The table lists the density and formation energy of 15 crystals that contain sulfur. All values were calculated with PET-OMat-S+D3(BJ) in UPET.

```json
[
  {"crystal": "HfSeS", "structure": "C2/m", "density (g/cm³)": 6.94, "formation energy (eV/atom)": -1.5180},
  {"crystal": "ZnHg2SeS2", "structure": "P3m1", "density (g/cm³)": 6.82, "formation energy (eV/atom)": -0.3379},
  {"crystal": "Cd4Te2SeS", "structure": "Pmm2", "density (g/cm³)": 5.53, "formation energy (eV/atom)": -0.4633},
  {"crystal": "Zn3HgSeS3", "structure": "R3m", "density (g/cm³)": 5.47, "formation energy (eV/atom)": -0.6395},
  {"crystal": "GaIn3Te2S2", "structure": "P3m1", "density (g/cm³)": 5.19, "formation energy (eV/atom)": -0.4163},
  {"crystal": "Ga2In2Se3S", "structure": "Cm", "density (g/cm³)": 5.08, "formation energy (eV/atom)": -0.5352},
  {"crystal": "ZrHfS4", "structure": "P3m1", "density (g/cm³)": 5.03, "formation energy (eV/atom)": -1.6838},
  {"crystal": "AsSI", "structure": "Pnma", "density (g/cm³)": 4.85, "formation energy (eV/atom)": -0.3659},
  {"crystal": "Ga4SeS3", "structure": "P-3m1", "density (g/cm³)": 4.24, "formation energy (eV/atom)": -0.6730},
  {"crystal": "MnS2", "structure": "P-1", "density (g/cm³)": 4.22, "formation energy (eV/atom)": -0.6853},
  {"crystal": "LiGa2AgS4", "structure": "I-42m", "density (g/cm³)": 3.93, "formation energy (eV/atom)": -0.8404},
  {"crystal": "Al4SeC2S", "structure": "I-4", "density (g/cm³)": 3.21, "formation energy (eV/atom)": -0.5314},
  {"crystal": "SnP2S6", "structure": "R3", "density (g/cm³)": 3.08, "formation energy (eV/atom)": -0.4068},
  {"crystal": "Si2TeS3", "structure": "Cm", "density (g/cm³)": 2.89, "formation energy (eV/atom)": -0.5324},
  {"crystal": "Mg5TeSeS3", "structure": "Imm2", "density (g/cm³)": 2.84, "formation energy (eV/atom)": -1.2843}
]
```

The density is highest for HfSeS (6.94 g/cm³) and lowest for Mg5TeSeS3 (2.84 g/cm³). There is no clear link between the formation energy and the density here. The formation energy of Ga2In2Se3S is −0.5352 eV/atom, that of Si2TeS3 is −0.5324 eV/atom. These are almost equal. The density, however, is 5.08 g/cm³ for Ga2In2Se3S and 2.89 g/cm³ for Si2TeS3.

Calculations like these cannot tell whether every crystal here can be made. Some are known only on paper.